For 7 crystals that contain lead, the maximum zone-centre phonon frequencies without LO shift were calculated with PET-OMAD-S using UPET, and the results are gathered in the following table. The mean atomic mass listed in the table is not a result of the calculations but follows directly from the chemical formula.

```
crystal           max. phonon at Γ, no LO shift (cm⁻¹)  mean atomic mass (u)
MoPbH2O6 (R-3)                                 1302.58                    40
MgPb2H6 (I4/mmm)                               1187.88                    49
SiGePb2 (C2/m)                                  404.59                   129
MgPtPb (Imma)                                   297.65                   142
GaCu6Pb (Pmm2)                                  224.52                    82
Cd2PbSe3 (I-4m2)                                176.17                   111
AgSn2Pb2 (Ccc2)                                 133.22                   152
```

The highest maximum zone-centre phonon frequency without LO shift in the table is found for MoPbH2O6, namely 1302.58 cm⁻¹, and the lowest for AgSn2Pb2, namely 133.22 cm⁻¹. Looking across the table, the mean atomic mass is mostly lower where the maximum zone-centre phonon frequency without LO shift is higher, even if this does not hold for every pair of crystals. The comparison between SiGePb2 and GaCu6Pb does not fit this picture. The maximum zone-centre phonon frequency without LO shift of SiGePb2 is 404.59 cm⁻¹, higher than the 224.52 cm⁻¹ of GaCu6Pb, but the mean atomic mass of SiGePb2 is higher, at 129 u compared with 82 u.